Films with (0001) faces: band gap, surface energy and mean nearest-neighbour distance

Here we have 6 films with (0001) faces, and the table gives their band gap, surface energy and mean nearest-neighbour distance as we calculate them with PBE+D3 in SIESTA.

| crystal | crystal structure | film | band gap (eV) | surface energy (J/m²) | mean nearest-neighbour distance (Å) |
|---|---|---|---|---|---|
| La2O3(0001) | P-3m1 | 18.1 Å | 3.978 | 1.0 | 2.4380 |
| In2O3(0001) | R-3c | 9.7 Å | 1.354 | 1.3 | 2.1189 |
| Sn3N4(0001) | P6_3/m | 8.6 Å | 0.000 | 1.6 | 2.0595 |
| ZnSnO3(0001) | R-3 | 9.5 Å | 1.908 | 0.9 | 2.0086 |
| GeO2(0001) | P3_221 | 7.6 Å | 2.406 | 1.1 | 1.7936 |
| SiO2(0001) | P3_121 | 9.1 Å | 3.668 | 2.5 | 1.6122 |

Knowing the band gap of a crystal here tells us little about its surface energy. The band gap runs from 0.000 eV for Sn3N4(0001) up to 3.978 eV for La2O3(0001).